For 7 crystals that contain selenium, the density and formation energy were calculated with PET-OMAD-S, using UPET 0.3.1, and are listed in the table. The mean atomic mass in the table follows from the chemical formula alone.

```
crystal	density (g/cm³)	mean atomic mass (u)	formation energy (eV/atom)
HgSe (zinc blende)	8.049	140	-0.20
SnPb2SeS2 (P3m1)	7.221	113	-0.51
Sb4Te3Se3 (C2/m)	6.281	111	-0.18
GeSn2TeSe3 (Cm)	6.138	96	-0.27
AlGaIn2Se6 (R3)	5.755	80	-0.52
Al2GaInSe6 (R3)	5.438	71	-0.60
Zn3SeS2 (Cm)	4.643	57	-0.77
```

At -0.18 eV/atom, the formation energy of Sb4Te3Se3 is the highest in the set. At the other end is Zn3SeS2, with -0.77 eV/atom. In most cases, a crystal whose formation energy is higher also has a higher mean atomic mass. The trend does not hold for Sb4Te3Se3 and HgSe. Although Sb4Te3Se3 has a higher formation energy (-0.18 eV/atom versus -0.20 eV/atom), its mean atomic mass is lower, at 111 u compared with 140 u.